In the table below are the transverse speed of sound, elastic constant C12 and minimum optical phonon frequency of 8 crystals of space group R-3m that contain oxygen. These values were not taken from elsewhere but calculated by us with PET-OMat-S in UPET 0.3.1.

```
crystal     transverse speed of sound (km/s)  C12 (GPa)  min. optical phonon at Γ (cm⁻¹)
CuPdO2                                 2.321        112                            141.4
ZnPdO2                                 2.674         85                            145.7
CaPd4O8                                2.536         81                            124.0
Co2Ni3O5                               3.557        120                             95.1
YbMnO2                                 2.303        102                            117.3
Li2Cr3SO8                              4.204         79                           -229.8
HfVO4                                  3.717        157                            131.6
Li2Cr3SeO8                             4.069         70                            167.3
```

The highest minimum optical phonon frequency in the table belongs to Li2Cr3SeO8 (167.3 cm⁻¹), and the lowest to Li2Cr3SO8 (-229.8 cm⁻¹). Within this set, the minimum optical phonon frequency does not follow the elastic constant C12 in any recognisable way.

For the phonon frequencies collected here, a negative number marks an imaginary frequency. When one appears, the structure in this form is not a stable one.